This table holds electron affinity and band gap of 7 films with (11-20) faces. Each value is a vdW-DF result from SIESTA. All crystals were relaxed with PBE first.

```
crystal            crystal structure    film  electron affinity (eV)  band gap (eV)
Ga2SbP(11-20)                    R3m   6.2 Å                    4.61            0.3
Ga2In3As4P(11-20)                R3m   6.3 Å                    4.41            0.6
SiC(11-20)                     P-6m2  10.8 Å                    4.31            0.8
Al2PN(11-20)                     R3m   8.7 Å                    4.13            0.9
PbSbAsO6(11-20)                 P312   5.2 Å                    3.97            2.7
AlBN2(11-20)                    P3m1   7.2 Å                    2.57            2.5
LiTaO3(11-20)                    R3c   5.2 Å                    2.56            3.8
```

Mostly, the band gap is smaller in crystals whose electron affinity is larger. PbSbAsO6(11-20) and AlBN2(11-20) go against this. PbSbAsO6(11-20) has the larger electron affinity (3.97 eV against 2.57 eV), yet its band gap is larger: 2.7 eV against 2.5 eV.